### Table of formation energy and minimum direct gap for crystals that contain selenium

This table holds calculated formation energy and minimum direct gap for 11 crystals that contain selenium. The method is PBEsol, the program VASP. The mean atomic mass is not a calculated result but follows from the formula.

| crystal | structure | formation energy (eV/atom) | minimum direct gap (eV) | mean atomic mass (u) |
|---|---|---|---|---|
| InTlTeSe | Ima2 | -0.3965 | 0.3 | 131 |
| CdPb4Se5 | I4/mmm | -0.5075 | 0.4 | 134 |
| BeCd4Se5 | I-4 | -0.5917 | 1.0 | 85 |
| Bi2Se2O | P4/nmm | -0.6814 | 0.7 | 118 |
| Na2HgSe2 | I4/mmm | -0.6947 | 1.4 | 81 |
| ZnBe3Se2S2 | R3m | -0.8410 | 2.6 | 39 |
| MgZn3SeS3 | P3m1 | -0.9082 | 1.8 | 49 |
| Mg4Te3Se | P-6m2 | -0.9188 | 1.5 | 70 |
| Mg5Zn3Se8 | R3m | -0.9282 | 0.5 | 59 |
| ZnSe2O5 | C2/c | -1.0057 | 3.2 | 38 |
| Sc2SeSO | P6_3mc | -2.3444 | 1.3 | 43 |

Mean atomic mass and minimum direct gap tend to move in opposite directions, a higher mean atomic mass mostly paired with a smaller minimum direct gap. Compare BeCd4Se5 with Mg5Zn3Se8: mean atomic mass 85 u against 59 u, minimum direct gap 1.0 eV against 0.5 eV. The mean atomic mass of BeCd4Se5 is higher, and still its minimum direct gap is larger.